Density of states near the Fermi level and work function of films that contain carbon from calculation

For 11 films that contain carbon, the following table gives the density of states near the Fermi level and work function. These values come from calculations with LDA, carried out in SIESTA. It should be kept in mind that the geometries come from a prior relaxation with PBEsol.

| crystal | crystal structure | film | DOS within 0.2 eV of the Fermi level (states/eV per atom) | work function (eV) |
|---|---|---|---|---|
| Ta2C(10-10) | CdI2 type | 8.0 Å | 0.803 | 3.400 |
| Ti2Mo2CN(100) | I-4m2 | 8.4 Å | 0.738 | 3.803 |
| Sc3RuC4(100) | Immm | 6.6 Å | 0.706 | 2.995 |
| Hf2HC(10-10) | R-3m | 5.7 Å | 0.561 | 3.739 |
| TaNbC2(110) | P4/mmm | 6.7 Å | 0.406 | 3.648 |
| Ti2CN(11-20) | R-3m | 7.5 Å | 0.341 | 3.732 |
| Zr3CN2(10-10) | P-3m1 | 11.3 Å | 0.330 | 3.276 |
| Si2GeC(11-20) | R3m | 6.7 Å | 0.330 | 4.625 |
| MoCS(010) | Cmc2_1 | 10.1 Å | 0.321 | 4.798 |
| Ge3C(11-20) | P-6m2 | 5.4 Å | 0.275 | 4.732 |
| Si5Ge4C(11-20) | R3m | 7.5 Å | 0.248 | 4.908 |

Crystals with a higher density of states near the Fermi level tend to have a smaller work function, although this is a tendency rather than a strict rule. Ti2Mo2CN(100) and Zr3CN2(10-10) run against this tendency. Ti2Mo2CN(100) has the higher density of states near the Fermi level (0.738 states/eV per atom against 0.330 states/eV per atom), while its work function of 3.803 eV is larger than the 3.276 eV of Zr3CN2(10-10).